The table lists band gaps for 10 crystals of space group P-4m2, calculated with PBEsol0 in PySCF. The crystal structures used here had been relaxed beforehand with PBE. The mean atomic mass is not a result of the calculations, but follows directly from the chemical formula.

| crystal | band gap (eV) | mean atomic mass (u) |
|---|---|---|
| ScTaO4 | 4.78 | 48.3 |
| Al2AsP | 2.60 | 40.0 |
| AlBSb2 | 1.20 | 70.3 |
| Hg2SeS | 0.00 | 128.1 |
| LaTaO4 | 4.21 | 64.0 |
| Cd2TeS | 1.70 | 96.1 |
| Ga2AsP | 2.12 | 61.3 |
| GaAlSb2 | 1.47 | 85.1 |
| In2AsP | 1.03 | 83.9 |
| InAlSb2 | 1.52 | 96.3 |

The largest band gap in the table belongs to ScTaO4 (4.78 eV), the smallest to Hg2SeS (0.00 eV). In most pairs of crystals, the one with the larger band gap has the lower mean atomic mass. The tendency does not hold for Cd2TeS and AlBSb2. Although the band gap of Cd2TeS is larger (1.70 eV compared with 1.20 eV), its mean atomic mass of 96.1 u is higher than the 70.3 u of AlBSb2. Here, too, the tendency does not hold. For InAlSb2, the band gap is larger than for In2AsP (1.52 eV and 1.03 eV), whereas the mean atomic mass is higher (96.3 u and 83.9 u).